# Density and Poisson's ratio: results for crystals of space group P-4m2

Calculations with SevenNet-0 in SevenNet 0.13.0 gave density and Poisson's ratio for 7 crystals of space group P-4m2, as tabulated below.

| crystal | density (g/cm³) | Poisson's ratio |
|---|---|---|
| NbV5Pt2 | 10.427 | 0.4005 |
| GaInP2 | 4.356 | 0.3128 |
| Si3Ge | 3.084 | 0.2874 |
| Ga2SbAs | 5.217 | 0.3253 |
| ScZnGaC2 | 4.977 | 0.3452 |
| FeCo3Ni3Pd | 9.348 | 0.3714 |
| ScInN2 | 5.095 | 0.3380 |

- In most pairs of crystals, the one with the higher Poisson's ratio also has the higher density.
- ScZnGaC2 and Ga2SbAs do not fit this pattern. Poisson's ratio is higher for ScZnGaC2 (0.3452 against 0.3253), while its density is lower (4.977 g/cm³ against 5.217 g/cm³).
- Density is highest for NbV5Pt2 (10.427 g/cm³) and lowest for Si3Ge (3.084 g/cm³).